Computed refractive index at 193 nm and refractive index at 589 nm for a set of crystals that contain selenium

Calculated values of refractive index at 193 nm and refractive index at 589 nm are given for 11 crystals that contain selenium. All calculations were carried out in VASP 6.6.1 at the rev-vdW-DF2 level.

```
crystal            refractive index at 193 nm  refractive index at 589 nm
Sc3SbTe4Se2 (Pm)                        1.572                        4.17
Se2C (CdI2 type)                        0.432                        2.70
Hg4Se3S (Cc)                            1.261                        4.10
Hg4Se3S (Pm)                            0.974                        4.29
TiSe5 (Cmcm)                            1.133                        2.54
Hg4Se3S (Cm)                            0.980                        4.29
Se2C (Cmce)                             1.497                        3.86
Bi3SbTe4Se2 (Pm)                        1.521                        5.25
Se2C (P6_3/mmc)                         0.591                        3.71
SiSe2 (CdI2 type)                       1.729                        3.66
SnSe (Pnma)                             0.914                        4.92
```

Of all entries, SiSe2 has the highest refractive index at 193 nm, at 1.729, and Se2C (CdI2 type) the lowest, at 0.432. When the crystals are ordered by refractive index at 589 nm, the values of the refractive index at 193 nm show no clear trend. Se2C (P6_3/mmc) and SiSe2 have nearly the same refractive index at 589 nm (3.71 and 3.66), but clearly different values of the refractive index at 193 nm (0.591 and 1.729).